For 17 crystals that contain oxygen, we calculated the Debye temperature, elastic constant C44 and formation energy with LDA, using CP2K, and collect the results here. A note on the mass column. No calculation is needed for it. It comes from the chemical formula alone.

| crystal | structure | elastic Debye temperature (K) | C44 (GPa) | formation energy (eV/atom) | mean atomic mass (u) |
|---|---|---|---|---|---|
| CdBiO3 | R3 | 284 | 31.20 | −1.088 | 74 |
| CaHgSO | P6_3mc | 220 | 12.52 | −1.610 | 72 |
| PbTiO3 | P4mm | 384 | 62.59 | −2.588 | 61 |
| Cs2CdS2O6 | R-3m | 284 | 20.91 | −1.760 | 49 |
| Zn3CdO4 | P-4m2 | 325 | 44.79 | −1.485 | 47 |
| ZnO | zinc blende | 387 | 64.40 | −1.639 | 41 |
| Al3BiO6 | R3 | 610 | 87.61 | −2.703 | 39 |
| ScSbO4 | I4_1/amd | 411 | 67.75 | −2.252 | 38 |
| MgSnO3 | R-3 | 574 | 77.22 | −2.278 | 38 |
| NiO | R-3m | 528 | 109.64 | −0.795 | 37 |
| BSbO4 | I-4 | 315 | 25.84 | −1.716 | 33 |
| ZrSiO4 | F-43m | 354 | 25.75 | −3.179 | 31 |
| BAsO4 | I-4 | 495 | 53.82 | −1.851 | 25 |
| TiSiO4 | F-43m | 450 | 33.26 | −3.075 | 23 |
| Mg2TiSiO6 | R3 | 822 | 94.30 | −3.103 | 22 |
| ScNO4 | I4_1/amd | 709 | 87.97 | −1.791 | 20 |
| SiO2 | R32 | 430 | 39.52 | −2.961 | 20 |

The Debye temperature and the elastic constant C44 tend to rise together in this table. A crystal with a higher Debye temperature will most often have a higher elastic constant C44. A few may break the pattern. The trend does not hold for every pair. Compare TiSiO4 with PbTiO3. The Debye temperature of TiSiO4 is 450 K, that of PbTiO3 is 384 K. But the elastic constant C44 of TiSiO4 is lower, at 33.26 GPa against 62.59 GPa.